For 12 crystals that contain nitrogen, the mean nearest-neighbour distance and density were calculated with PET-OMAD-S using UPET 0.3.1, and the results are collected in the following table. The mean atomic mass given in the table is not a calculated result but follows directly from the chemical formula.

| crystal | structure | mean nearest-neighbour distance (Å) | density (g/cm³) | mean atomic mass (u) |
|---|---|---|---|---|
| MgHfN2 | I-42d | 2.0648 | 6.883 | 58 |
| HfNF | half-Heusler | 2.2152 | 10.493 | 70 |
| Al2B2SbN3 | P3m1 | 1.7406 | 4.465 | 30 |
| In5As3N2 | R3m | 2.3559 | 6.043 | 83 |
| Al6GaBN8 | Pm | 1.8093 | 3.679 | 22 |
| WN | P6_3mc | 2.1682 | 16.399 | 99 |
| ZrTaWN3 | P3m1 | 2.1795 | 12.887 | 83 |
| YGa3In2N6 | P31m | 2.0024 | 6.137 | 51 |
| Sc2GaInN4 | P3m1 | 2.0440 | 4.982 | 41 |
| InBN2 | P-6m2 | 1.9538 | 5.557 | 38 |
| Al3Ga2InN6 | Cm | 1.9164 | 5.030 | 35 |
| B3Sb2N | P3m1 | 1.9355 | 5.701 | 48 |

The density and the mean atomic mass broadly rise together. Where the density is higher, the mean atomic mass is usually higher too. The trend does not hold for every pair. For MgHfN2 the density is 6.883 g/cm³, higher than the 6.043 g/cm³ of In5As3N2, but the mean atomic mass of MgHfN2 is 58 u, which is lower than the 83 u found for In5As3N2. The lower density of In5As3N2 compared with MgHfN2 comes from the larger room its atoms take up, with a volume per atom of 22.7 Å³ against 13.9 Å³. This outweighs the higher mean atomic mass of In5As3N2, since density is mean atomic mass divided by volume per atom. Of the crystals listed, WN has the highest density (16.399 g/cm³), while the lowest density belongs to Al6GaBN8 (3.679 g/cm³). In5As3N2 and YGa3In2N6 have almost the same density, 6.043 g/cm³ and 6.137 g/cm³, yet their values of the mean atomic mass differ clearly, at 83 u and 51 u.

It should be kept in mind that such calculations say nothing about whether each of these crystals can be made. Some are known only on paper.